# Crystals that contain iron and their elastic constant C13, elastic constant C11 and bulk modulus

We ran PET-OMat-S calculations in UPET 0.3.1 on 11 crystals that contain iron, and what you see in the table are the resulting elastic constant C13, elastic constant C11 and bulk modulus.

| crystal | structure | C13 (GPa) | C11 (GPa) | bulk modulus (GPa) |
|---|---|---|---|---|
| Fe6RuOsC8 | R3 | 84.39 | 383.1 | 205.2 |
| Fe2CoPt5 | I4/mmm | 132.64 | 347.2 | 180.3 |
| FeNi9 | P-6m2 | 97.79 | 303.1 | 178.3 |
| CrFeNi2P2 | P-62m | 150.13 | 273.3 | 178.7 |
| Fe6Ni5Pt | P4/mmm | 65.80 | 255.8 | 99.2 |
| MnFeCoNi9 | P4mm | 139.00 | 248.8 | 175.3 |
| Fe5Co3Pd2 | P4/mmm | 147.55 | 233.8 | 168.0 |
| FeNiAu2 | P4/mmm | 140.50 | 196.0 | 148.3 |
| MnFeNi3Cu3 | P-4m2 | 129.49 | 195.8 | 152.2 |
| MnFe2Co9 | P4/mmm | 94.75 | 174.2 | 121.7 |
| Mn2Fe2Ni | I4mm | 110.13 | 170.0 | 124.9 |

The elastic constant C11 spans from 170.0 GPa for Mn2Fe2Ni up to 383.1 GPa for Fe6RuOsC8. So bulk modulus and elastic constant C11 tend to rise together, and a higher bulk modulus generally means a higher elastic constant C11. If you compare MnFeNi3Cu3 with Fe6Ni5Pt, it goes against the trend. MnFeNi3Cu3 has the higher bulk modulus (152.2 GPa against 99.2 GPa), and still its elastic constant C11 (195.8 GPa) is lower than that of Fe6Ni5Pt (255.8 GPa).